# Results for films with (101) faces, surface energy, work function and density of states near the Fermi level

Here are surface energy, work function and density of states near the Fermi level for 9 films with (101) faces. Every value was calculated with PBE, using SIESTA 5.4.2.

```
crystal        crystal structure    film  surface energy (J/m²)  work function (eV)  DOS within 0.2 eV of the Fermi level (states/eV per atom)
TaSi2(101)                I4/mmm   9.1 Å                  2.151                 4.7                                                       0.51
TiCu(101)                 P4/nmm   8.3 Å                  2.402                 3.8                                                       1.01
BaNi2P2(101)              I4/mmm  11.3 Å                  0.910                 3.9                                                       0.71
W2B(101)                  I4/mcm   5.4 Å                  3.495                 3.9                                                       0.73
PdPb2(101)                I4/mcm   9.1 Å                  0.578                 3.7                                                       0.58
CoNiSi4(101)              P4/mmm  12.4 Å                  1.385                 4.9                                                       0.27
Ta2Ni(101)                I4/mcm   5.8 Å                  3.004                 3.7                                                       1.16
CoIrSi4(101)              P4/mmm   6.4 Å                  1.220                 5.0                                                       0.48
SrNi2As2(101)             I4/mmm  11.6 Å                  0.837                 4.4                                                       0.70
```

Averaged over the 3 crystals that contain silicon, the work function is 4.9 eV, compared with 3.9 eV for the rest. In general, a higher density of states near the Fermi level goes with a smaller work function in this table. W2B(101) goes against this: its density of states near the Fermi level is higher than that of PdPb2(101) (0.73 states/eV per atom against 0.58 states/eV per atom), yet its work function is larger, 3.9 eV against 3.7 eV.